Crystals that contain arsenic: minimum direct gaps

The table gives calculated minimum direct gaps for 9 crystals that contain arsenic. The calculations were done in VASP 6.6.1 at the LAK level. We did not relax the structures in this step. They had already been relaxed with r2SCAN. Only the mean atomic mass is not a calculated result here. It follows from the formula alone.

| crystal | structure | minimum direct gap (eV) | mean atomic mass (u) |
|---|---|---|---|
| Ga3SbAs2 | Cm | 0.292 | 80 |
| Al4As2PN | R3m | 0.357 | 38 |
| GaInAs2 | P3m1 | 0.444 | 84 |
| Al6AsN5 | Cm | 0.670 | 26 |
| In5As4P | Cm | 0.723 | 90 |
| AlInAs2 | R3m | 1.492 | 73 |
| Al2GaAs2P | I-4m2 | 2.192 | 51 |
| Al5As3P2 | R3m | 2.926 | 42 |
| Al2AsP | R3m | 3.026 | 40 |

We looked for a link between the minimum direct gap and the mean atomic mass, but in this table there is no clear one. Looking at the minimum direct gap, the two ends are Al2AsP (3.026 eV) and Ga3SbAs2 (0.292 eV).